Density, mean nearest-neighbour distance and band gap across crystals of space group Cm that contain tellurium

What follows is a table of 7 crystals of space group Cm that contain tellurium, each given with its density, mean nearest-neighbour distance and band gap. None of these figures was measured: they come from calculations with r2SCAN+rVV10, carried out in the unnamed code.

```
crystal    density (g/cm³)  mean nearest-neighbour distance (Å)  band gap (eV)
Mo4TeS7               5.34                                2.428           0.71
W3Te5O                9.17                                2.429           0.93
V2W2Te3S5             6.85                                2.445           0.00
WMoTe4                8.45                                2.721           0.99
W3Te5S                9.08                                2.582           0.95
NbMoTe4               7.42                                2.738           0.00
W3Te5Se               9.31                                2.639           1.03
```

- Replacing one element by its heavier neighbours in the same group raises the band gap each time: W3Te5O 0.93 eV, W3Te5S 0.95 eV, W3Te5Se 1.03 eV.
- A larger band gap usually goes along with a higher density, although the pattern is not strict.
- The tendency does not hold everywhere. For WMoTe4, the band gap is 0.99 eV, above the 0.93 eV of W3Te5O, but the density of WMoTe4, 8.45 g/cm³, is lower than that of W3Te5O, 9.17 g/cm³.